**Values of net spin moment per atom and work function in films that contain iron**

Here we report calculated net spin moment per atom and work function for 9 films that contain iron. All values come from PBE calculations run in GPAW.

| crystal | crystal structure | film | net moment per atom (μB) | work function (eV) |
|---|---|---|---|---|
| FeCoNi2(110) | Pmm2 | 4.1 Å | 1.5 | 4.93 |
| Fe2Ni2Pt(100) | – | 7 Å, Pt at the surface | 1.5 | 4.88 |
| Fe3C2(110) | I4/mmm | 4.0 Å | 0.9 | 4.85 |
| FeCo2Si(110) | Heusler | 7.9 Å | 1.3 | 4.84 |
| Fe3Sb4As2(010) | – | 10 Å, As at the surface | 0.5 | 4.77 |
| Fe3Co2Ni(010) | Cmmm | 11.7 Å | 2.1 | 4.73 |
| Nb5Mn3Fe2(010) | – | 11 Å, Fe at the surface | 0.4 | 4.24 |
| Fe2W3(110) | – | 11 Å, Fe at the surface | 0.9 | 4.22 |
| TiFe2Co3(110) | – | 12 Å, Ti at the surface | 1.5 | 4.22 |

With a nearly equal work function (4.24 eV versus 4.22 eV), Nb5Mn3Fe2(010) and TiFe2Co3(110) still have a markedly different net spin moment per atom, 0.4 μB versus 1.5 μB. Comparing the work function with the net spin moment per atom, no clear trend emerges across these crystals. Of the crystals listed, 3 contain nickel. Their work function averages 4.85 eV, against 4.52 eV for the remaining ones.